Results for sheets that contain selenium: interlayer binding energy, layer spacing and mean nearest-neighbour distance

All values below come from PET-MAD-S 1.6+D3(BJ) calculations in UPET 0.3.1 and give the interlayer binding energy, layer spacing and mean nearest-neighbour distance of 10 sheets that contain selenium.

| crystal | form | binding energy of the two layers (J/m²) | layer spacing (Å) | mean nearest-neighbour distance (Å) |
|---|---|---|---|---|
| MoTeSe | parallel, Se over a hollow | 0.43 | 6.72 | 2.599 |
| BiSbTeSe2 | parallel, Se over Sb | 0.32 | 10.03 | 2.891 |
| InSe | parallel, Se over a hollow | 0.29 | 8.40 | 2.644 |
| Bi2Te2Se | parallel, Te over Se | 0.33 | 10.22 | 3.049 |
| ZrSeS | parallel, Se over Se | 0.34 | 5.95 | 2.608 |
| WTeSe | turned 180°, Te over Se | 0.30 | 7.44 | 2.603 |
| SnSeS | turned 180°, Se over Se | 0.28 | 6.06 | 2.628 |
| Sb2TeSe2 | turned 180°, Se over Se | 0.34 | 9.96 | 2.901 |
| SnSe2 | parallel, Se over Sn | 0.29 | 6.24 | 2.711 |
| Sc2Te2Se | parallel, Te over Se | 0.22 | 10.56 | 2.784 |

As a rule, where the mean nearest-neighbour distance is larger, the layer spacing is larger too. Exceptions exist, among them ZrSeS and MoTeSe. The mean nearest-neighbour distance of ZrSeS is larger (2.608 Å versus 2.599 Å), while its layer spacing is smaller (5.95 Å versus 6.72 Å). The mean nearest-neighbour distance is largest for Bi2Te2Se, at 3.049 Å, and smallest for MoTeSe, at 2.599 Å.